## Crystals that contain indium: band gaps

We calculated band gaps for 7 crystals that contain indium. The runs used r2SCAN in GPAW 26.7.0. Results are in the table. The calculations do not give the mean atomic mass. The formula fixes it.

| crystal | mean atomic mass (u) | band gap (eV) |
|---|---|---|
| InAgW2O8 (P2/c) | 60 | 2.3 |
| Mg2In2CdSiO8 (Cm) | 39 | 2.0 |
| In2AsP (Pmc2_1) | 84 | 0.6 |
| AlGaIn2BSb5 (C2) | 95 | 0.2 |
| InCuAgAu (F-43m) | 121 | 0.0 |
| In3Ni2Pd (Cmmm) | 95 | 0.0 |
| MnIn2 (P4/mmm) | 95 | 0.0 |

In most cases, a higher mean atomic mass goes with a smaller band gap. InAgW2O8 and Mg2In2CdSiO8 go against this. InAgW2O8 has the higher mean atomic mass (60 u against 39 u), yet its band gap is larger: 2.3 eV against 2.0 eV.